In this example we look at 10 crystals of space group I4/mmm. For each of them the table gives the formation energy, mean nearest-neighbour distance and density of states near the Fermi level, all calculated with r2SCAN+rVV10 using the unnamed code.

```
crystal   formation energy (eV/atom)  mean nearest-neighbour distance (Å)  DOS within 0.2 eV of the Fermi level (states/eV per atom)
Sc2BC2                       −0.7679                                 1.78                                                       0.35
Sc2AlC2                      −0.5888                                 2.07                                                       0.51
ZrNi2Si2                     −0.8600                                 2.38                                                       0.55
V7Ni                         −0.0654                                 2.52                                                       0.91
V7Ru                         −0.1997                                 2.54                                                       1.07
Hg3TeS2                      −0.0914                                 2.67                                                       0.37
InNiSn                       −0.1369                                 2.69                                                       0.34
LiAu8                        −0.1496                                 2.82                                                       0.27
InCuAg2                       0.0190                                 2.84                                                       0.29
Hf2Cd                        −0.0980                                 3.06                                                       0.64
```

Of all the crystals listed, Hf2Cd has the largest mean nearest-neighbour distance (3.06 Å) and Sc2BC2 the smallest (1.78 Å). As a rule of thumb for this table, a higher formation energy mostly comes with a larger mean nearest-neighbour distance, even if not every pair of crystals follows it. We should not expect the rule to hold for every pair. For V7Ni and LiAu8, the formation energy values are −0.0654 eV/atom and −0.1496 eV/atom, so V7Ni has the higher one, but the mean nearest-neighbour distance values are 2.52 Å and 2.82 Å, and the mean nearest-neighbour distance of V7Ni is smaller.